# Calculated maximum atomic spin moment, mean nearest-neighbour distance and band gap of crystals of space group R3

This section collects maximum atomic spin moment, mean nearest-neighbour distance and band gap for 15 crystals of space group R3. The values are results of PBEsol calculations carried out with VASP.

```json
[
  {"crystal": "Co3RuSi4", "max. spin moment of an atom (μB)": 0.249, "mean nearest-neighbour distance (Å)": 2.307, "band gap (eV)": 0.0},
  {"crystal": "Fe3PdIr3", "max. spin moment of an atom (μB)": 2.421, "mean nearest-neighbour distance (Å)": 2.570, "band gap (eV)": 0.0},
  {"crystal": "CdCuSiGeO6", "max. spin moment of an atom (μB)": 0.598, "mean nearest-neighbour distance (Å)": 1.872, "band gap (eV)": 0.0},
  {"crystal": "ZnCuSn2O6", "max. spin moment of an atom (μB)": 0.624, "mean nearest-neighbour distance (Å)": 2.024, "band gap (eV)": 0.0},
  {"crystal": "CrFeBi2O6", "max. spin moment of an atom (μB)": 3.780, "mean nearest-neighbour distance (Å)": 2.039, "band gap (eV)": 0.0},
  {"crystal": "V3MoO6", "max. spin moment of an atom (μB)": 1.224, "mean nearest-neighbour distance (Å)": 1.949, "band gap (eV)": 0.0},
  {"crystal": "SrYTiB2O7", "max. spin moment of an atom (μB)": 0.789, "mean nearest-neighbour distance (Å)": 1.603, "band gap (eV)": 0.0},
  {"crystal": "GaFe3O6", "max. spin moment of an atom (μB)": 3.751, "mean nearest-neighbour distance (Å)": 1.900, "band gap (eV)": 0.0},
  {"crystal": "CoSnBi2O6", "max. spin moment of an atom (μB)": 2.523, "mean nearest-neighbour distance (Å)": 2.099, "band gap (eV)": 0.0},
  {"crystal": "ScTiAl2O6", "max. spin moment of an atom (μB)": 0.812, "mean nearest-neighbour distance (Å)": 1.907, "band gap (eV)": 0.0},
  {"crystal": "TiGa3O6", "max. spin moment of an atom (μB)": 0.762, "mean nearest-neighbour distance (Å)": 1.942, "band gap (eV)": 0.0},
  {"crystal": "Cu2GeSnO6", "max. spin moment of an atom (μB)": 0.638, "mean nearest-neighbour distance (Å)": 1.955, "band gap (eV)": 0.0},
  {"crystal": "Ni3WO6", "max. spin moment of an atom (μB)": 1.424, "mean nearest-neighbour distance (Å)": 1.933, "band gap (eV)": 0.5},
  {"crystal": "LaFeBi2O6", "max. spin moment of an atom (μB)": 3.923, "mean nearest-neighbour distance (Å)": 2.140, "band gap (eV)": 1.0},
  {"crystal": "Ti2CdNiO6", "max. spin moment of an atom (μB)": 1.514, "mean nearest-neighbour distance (Å)": 1.927, "band gap (eV)": 1.2}
]
```

The mean nearest-neighbour distance does not follow the maximum atomic spin moment in any evident way for this set of crystals. Calculations of this kind do not show whether all of these crystals can be made, and some of them exist only on paper.